Crystals that contain nitrogen and their density and volume per atom

We consider here 15 crystals that contain nitrogen, whose density and volume per atom were computed with PBEsol in VASP 6.6.1 and are listed in the table that follows. Unlike the other columns, the mean atomic mass is fixed by the formula alone and was not calculated.

| crystal | structure | density (g/cm³) | mean atomic mass (u) | volume per atom (Å³) |
|---|---|---|---|---|
| Fe2N | P-31m | 7.75 | 41.90 | 8.98 |
| BNO2 | Pmm2 | 2.61 | 14.20 | 9.04 |
| AlMoN2 | Pmma | 6.72 | 37.74 | 9.32 |
| Mn3NiN | Pm-3m | 7.61 | 47.50 | 10.36 |
| Hf3Ti2WN6 | C2/m | 11.87 | 74.92 | 10.48 |
| TaNb5C3N3 | P31m | 9.38 | 60.29 | 10.68 |
| HfTiCN | Pm | 9.72 | 63.09 | 10.78 |
| WN | P-62m | 15.23 | 98.92 | 10.78 |
| VWN | P4/nmm | 12.62 | 82.93 | 10.91 |
| ZrMoN2 | C2/m | 8.12 | 53.80 | 11.00 |
| TaRuN2 | P3m1 | 10.52 | 77.51 | 12.23 |
| YSc2N3 | C2/m | 5.00 | 36.81 | 12.24 |
| LuYN2 | P-3m1 | 8.86 | 72.97 | 13.68 |
| Al3SbPN | Cm | 3.73 | 41.28 | 18.36 |
| CaSbCN | R3m | 3.44 | 46.96 | 22.66 |

No evident connection between the mean atomic mass and the volume per atom emerges from these values.